**Crystals that contain oxygen: density, volume per atom and band gap**

The table lists the density, volume per atom and band gap of 8 crystals that contain oxygen, calculated with revPBE in GPAW 26.7.0. Unlike the other columns, the mean atomic mass needs no calculation and follows from the formula.

```
crystal          density (g/cm³)  volume per atom (Å³)  band gap (eV)  mean atomic mass (u)
SnO2 (I4_1/amd)              5.8                  14.3          1.349                    50
PbSb2O6 (P-31m)              6.5                  15.5          2.068                    61
SnSiO4 (F-43m)               2.5                  23.2          2.739                    35
TiO2 (Fd-3m)                 1.8                  25.1          3.226                    27
Ti2GeO6 (C222)               2.5                  19.7          3.628                    29
CO2 (Fd-3m)                  2.3                  10.8          3.705                    15
ZrO2 (P2_1/c)                5.6                  12.1          3.709                    41
BPO4 (I-4)                   2.6                  11.3          7.232                    18
```

- The largest band gap in the table belongs to BPO4 (7.232 eV), the smallest to SnO2 (1.349 eV).
- There is a general tendency for the band gap to be smaller in crystals where the mean atomic mass is higher.
- ZrO2 goes against this tendency. Its mean atomic mass is higher than that of TiO2 (41 u against 27 u), yet its band gap is larger (3.709 eV against 3.226 eV).

revPBE tends to give band gaps below the measured values.